# Table of maximum atomic spin moment and change in volume per atom for point defects in crystals that contain silver

For 10 point defects in crystals that contain silver, the maximum atomic spin moment and change in volume per atom were calculated with PBE in VASP 6.6.1 and are given below.

| crystal | crystal structure | defect | max. spin moment of an atom (μB) | change in volume (%) |
|---|---|---|---|---|
| Ni3Ag3Sn2 | P-4m2 | 8.33% Fe | 2.379 | 0.347 |
| CrAgO2 | R-3m | Hg-doped, cell of 28 atoms | 2.799 | 1.361 |
| LaAgO2 | R-3m | Ba-doped, cell of 28 atoms | 0.055 | 2.201 |
| Co2Ag | CdI2 type | 12.5% Au | 1.759 | 4.639 |
| NiAg | R-3m | Pt-doped, cell of 32 atoms | 0.422 | -0.117 |
| Ag | fcc | 12.5% Fe | 3.025 | -2.787 |
| Al5CoAg2 | P-3m1 | Zn-doped, cell of 32 atoms | 0.660 | -0.300 |
| La3AgSiS7 | P6_3 | 3.57% P | 0.244 | 0.216 |
| CuAgO | Cmme | Ni-doped, cell of 24 atoms | 0.730 | -2.270 |
| EuAg4Sb2 | R-3m | 25% Au | 6.573 | 0.524 |

EuAg4Sb2 with 25% Au has the largest maximum atomic spin moment in the table (6.573 μB), and Ba-doped LaAgO2 has the smallest maximum atomic spin moment (0.055 μB). Sorting by maximum atomic spin moment leaves the change in volume per atom without a recognizable pattern.